The 12 point defects in crystals that contain indium in the table come with their change in volume per atom and distance to the site's neighbours. These are GFN1-xTB results from tblite.

| crystal | crystal structure | defect | change in volume (%) | mean distance to neighbours (Å) |
|---|---|---|---|---|
| In3AsP2 | Cm | 8.33% Ru | -2.350 | 2.32 |
| InP | wurtzite | Re-doped, cell of 36 atoms | -0.715 | 2.34 |
| Al2GaIn2P5 | R3m | S-doped, cell of 30 atoms | 0.967 | 2.50 |
| Ga5InP6 | P3m1 | 6.67% Zn | 0.572 | 2.55 |
| Al2Ga2InAs5 | R3m | Zn-doped, cell of 30 atoms | 0.147 | 2.55 |
| AlInP2 | P-4m2 | 25% Sn | -0.949 | 2.59 |
| In6SbAs5 | P3m1 | S-doped, cell of 36 atoms | -0.605 | 2.61 |
| In5AsP4 | R3m | S-doped, cell of 40 atoms | 0.517 | 2.61 |
| AlGa2InP4 | P-42m | Hg-doped, cell of 32 atoms | 0.980 | 2.62 |
| Al5In2As4P3 | R3m | Te-doped, cell of 42 atoms | 1.280 | 2.64 |
| Al2In3P5 | R3m | Sb-doped, cell of 30 atoms | 0.684 | 2.73 |
| In2AsP | P-4m2 | Te-doped, cell of 32 atoms | 2.590 | 2.85 |

A larger distance to the site's neighbours mostly goes with a larger change in volume per atom here. The tendency does not hold for S-doped In6SbAs5 compared with S-doped Al2GaIn2P5. S-doped In6SbAs5 has the larger distance to the site's neighbours, 2.61 Å against 2.50 Å. Its change in volume per atom of -0.605 % is still smaller than the 0.967 % of S-doped Al2GaIn2P5. The largest change in volume per atom in the table belongs to Te-doped In2AsP, at 2.590 %. The smallest belongs to In3AsP2 with 8.33% Ru, at -2.350 %.